Point defects in crystals that contain nickel, with distance to the site's neighbours, change in volume per atom and density of states near the Fermi level

Given below are distance to the site's neighbours, change in volume per atom and density of states near the Fermi level of 8 point defects in crystals that contain nickel, as calculated with PBEsol using VASP.

```
crystal,crystal structure,defect,mean distance to neighbours (Å),change in volume (%),DOS within 0.4 eV of the Fermi level (states/eV per atom)
Al4Ni3Pt,R3,25% Ga,2.6866,0.215,0.267
AlNi,CsCl type,"Bi-doped, cell of 32 atoms",2.7351,5.650,0.376
Al3Ni2Pt,Cmmm,8.33% Ga,2.7170,0.074,0.382
NiCuSb2,P-3m1,25% Al,2.7127,4.256,0.411
Ni3S4,Fd-3m,8.33% Fe,2.0869,-0.628,0.577
ZrNi,Cmcm,25% Mn,2.6624,-0.523,0.994
NiCu,R-3m,12.5% Au,2.5384,3.837,1.205
Ni,fcc,3.7% W,2.4712,1.691,1.473
```

- Where the density of states near the Fermi level is higher, the distance to the site's neighbours is usually smaller.
- Compare Al3Ni2Pt with 8.33% Ga (density of states near the Fermi level 0.382 states/eV per atom, distance to the site's neighbours 2.7170 Å) with Al4Ni3Pt with 25% Ga (density of states near the Fermi level 0.267 states/eV per atom, distance to the site's neighbours 2.6866 Å). Al3Ni2Pt with 8.33% Ga has the higher density of states near the Fermi level, yet the larger distance to the site's neighbours.
- A mean density of states near the Fermi level of 0.342 states/eV per atom is found for the 3 crystals that contain aluminium, against 0.932 states/eV per atom for the rest.